# Crystals of space group P3m1: density, volume per atom and bulk modulus

The table below gives the density, volume per atom and bulk modulus of 8 crystals of space group P3m1. I calculated all values with PBEsol+D3(BJ) in SIESTA.

| crystal | density (g/cm³) | volume per atom (Å³) | bulk modulus (GPa) |
|---|---|---|---|
| Cd2HgTe3 | 6.8 | 32.7 | 50 |
| Zn2HgTe2Se | 6.6 | 27.7 | 58 |
| GeSiC2 | 4.7 | 11.1 | 207 |
| AlIn5P6 | 4.5 | 24.3 | 73 |
| AlGa2As3 | 4.8 | 22.5 | 74 |
| MgGeN2 | 4.3 | 12.0 | 138 |
| GaInSb2 | 5.7 | 31.0 | 51 |
| InAlN2 | 5.5 | 12.8 | 163 |

The table shows a general trend of larger volumes per atom in crystals with higher densities. Compared with AlIn5P6, InAlN2 has a higher density, 5.5 g/cm³ against 4.5 g/cm³. Its volume per atom, however, is smaller: 12.8 Å³ for InAlN2 and 24.3 Å³ for AlIn5P6. To obtain the density, I divide the mean atomic mass by the volume per atom. For masses in u and volumes in Å³, a factor of 1.6605 converts the result to g/cm³. Cd2HgTe3 has the highest density in the table, at 6.8 g/cm³, while MgGeN2 has the lowest, at 4.3 g/cm³.